Results for films with (001) faces that contain tin, mean nearest-neighbour distance and surface energy

Here are the calculated mean nearest-neighbour distance and surface energy for 15 films with (001) faces that contain tin, obtained with PET-OMAD-S in UPET.

| crystal | crystal structure | film | mean nearest-neighbour distance (Å) | surface energy (J/m²) |
|---|---|---|---|---|
| SnTe2(001) | Pa-3 | 14.9 Å | 2.8513 | 0.1 |
| Ti3Sn(001) | Cmcm | 9.5 Å | 2.7708 | 1.6 |
| AuSn4(001) | Ccce | 10.0 Å | 2.7632 | 0.6 |
| PdSn4(001) | Ccce | 12.8 Å | 2.6966 | 0.8 |
| CaRu4Sn6(001) | I-42m | 9.8 Å | 2.6892 | 1.5 |
| CuAgSn(001) | I4/mmm | 19.9 Å | 2.6659 | 0.7 |
| Cu2AgSn(001) | Cmcm | 6.6 Å | 2.6624 | 0.9 |
| AuSn2(001) | Pbca | 5.9 Å | 2.6576 | 0.5 |
| Cu2AuSn(001) | Cmcm | 8.8 Å | 2.6527 | 0.9 |
| Sn4S5(001) | I4/m | 11.1 Å | 2.6271 | 0.2 |
| Cu3Sn(001) | Pmmn | 14.3 Å | 2.5760 | 0.9 |
| Ba2SnO4(001) | I4/mmm | 13.2 Å | 2.2482 | 0.5 |
| HfSnO4(001) | P2_1/c | 10.7 Å | 2.0074 | 1.5 |
| SnO2(001) | rutile | 4.9 Å | 1.9709 | 2.1 |
| ZnSi2SnO6(001) | C2/c | 5.1 Å | 1.6933 | 0.6 |

Of the crystals in the table, SnO2(001) has the highest surface energy, 2.1 J/m², and SnTe2(001) the lowest surface energy, 0.1 J/m². I see no clear link between the surface energy and the mean nearest-neighbour distance here.